The table lists maximum zone-centre phonon frequency without LO shift, formation energy, elastic constant C33 and volume per atom for 15 crystals of space group R3m, all calculated with PET-MAD-S 1.6 in UPET 0.3.1.

```
crystal,"max. phonon at Γ, no LO shift (cm⁻¹)",formation energy (eV/atom),C33 (GPa),volume per atom (Å³)
ZnHg3Te3Se,211.40,-0.32,78.3,32.2
Si4GeC5,905.78,-0.20,499.7,10.7
In7Sb6As,210.18,-0.25,84.2,34.0
BeGeAs2,525.14,-0.19,141.4,20.0
Ge3SnPb4,205.77,0.20,71.5,33.7
Al3In2As3P2,434.99,-0.52,134.4,24.0
Ge4Te3SeS4,327.54,-0.10,38.2,24.2
Hf4SeS7,326.84,-1.79,99.2,23.5
Hf2Mo2C3,665.51,-0.49,406.1,12.5
GaIn6As7,252.15,-0.38,107.3,27.6
Al5As3P2,458.93,-0.66,146.3,21.9
InB4N5,1167.07,-0.59,502.5,7.5
TiWSiC,650.04,-0.44,367.9,12.9
Al5As2P3,465.04,-0.68,153.4,21.5
ZnHg4S5,316.86,-0.36,101.0,24.7
```

In elastic constant C33, the table spanned 38.2 GPa (Ge4Te3SeS4) to 502.5 GPa (InB4N5). A tendency showed between elastic constant C33 and maximum zone-centre phonon frequency without LO shift: the two mostly rose together. Against this tendency, In7Sb6As had a higher elastic constant C33 than Ge4Te3SeS4 (84.2 GPa and 38.2 GPa) but a lower maximum zone-centre phonon frequency without LO shift (210.18 cm⁻¹ and 327.54 cm⁻¹). Of the crystals listed, 3 contain carbon. Their mean elastic constant C33 was 424.6 GPa, that of the others 138.1 GPa. These results say nothing about whether each crystal can be made. Some of them exist only on paper.